# Point defects in crystals that contain silicon: change in volume per atom and distance to the site's neighbours

I calculated the change in volume per atom and distance to the site's neighbours of 11 point defects in crystals that contain silicon with PET-OMat-S, using UPET, and collected the results in the following table.

```
crystal,crystal structure,defect,change in volume (%),mean distance to neighbours (Å)
HfSiC2,P3m1,16.7% P,9.2,2.3503
Si3GeO8,C2/m,"Ag-doped, cell of 36 atoms",4.5,2.0223
SiGe5N8,I-4,"S-doped, cell of 28 atoms",4.1,2.2193
SiGe,P-3m1,"Bi-doped, cell of 32 atoms",2.3,2.6626
TiNbSi4,F222,25% Zr,1.9,2.9077
MgZnSi2O6,R3,12.5% V,1.9,1.9443
TiSi2,Fddd,"Zr-doped, cell of 36 atoms",1.6,2.7555
CdSiP2,I-42d,"Bi-doped, cell of 40 atoms",1.4,2.7958
SiC7,P-42m,"B-doped, +0.8% biaxial strain in the (001) plane, cell of 32 atoms",0.3,1.7178
Si2Sn,P3m1,12.5% Sb,0.2,2.6209
ZrSi2N4,Pm,6.25% O,-0.2,1.6703
```

The change in volume per atom ranged from -0.2 % for ZrSi2N4 with 6.25% O to 9.2 % for HfSiC2 with 16.7% P. The change in volume per atom and the distance to the site's neighbours did not appear to be related in any clear way.